This table holds calculated distance to the site's neighbours, change in volume per atom and substitution energy for 8 point defects in crystals that contain tin. The method was PBE, and the program was VASP.

```
crystal,crystal structure,defect,mean distance to neighbours (Å),change in volume (%),substitution energy (eV)
Si3GeSn2N8,Pm,"Al-doped, cell of 28 atoms",1.889,2.325,0.793
Si3SnO8,Immm,"Ga-doped, cell of 48 atoms",1.977,1.976,3.614
Si3SnC4,P3m1,"N-doped, cell of 32 atoms",2.047,-0.537,-0.714
AlCuSn2O6,R3,"Zn-doped, cell of 40 atoms",2.136,1.347,3.356
Si8Ge3Sn,P3m1,"P-doped, cell of 36 atoms",2.384,-0.138,0.440
SnPb2S3,P2_1/m,"Cu-doped, cell of 24 atoms",2.791,-2.157,1.253
GeSn2Te2S,P3m1,"Ga-doped, cell of 24 atoms",2.986,-0.984,-0.137
SnSe,rock salt,"In-doped, cell of 32 atoms",3.036,-0.355,0.137
```

The largest distance to the site's neighbours is that of In-doped SnSe, at 3.036 Å, and the smallest is that of Al-doped Si3GeSn2N8, at 1.889 Å. Broadly, distance to the site's neighbours falls as change in volume per atom rises. The tendency fails for P-doped Si8Ge3Sn and N-doped Si3SnC4: change in volume per atom -0.138 % against -0.537 %, distance to the site's neighbours 2.384 Å against 2.047 Å. The crystal with the larger change in volume per atom, P-doped Si8Ge3Sn, has the larger distance to the site's neighbours. Mean distance to the site's neighbours: 2.074 Å for the 4 crystals that contain silicon, 2.737 Å for the others.

The defects carry no charge, and their energies assume exchange of atoms with the pure elements.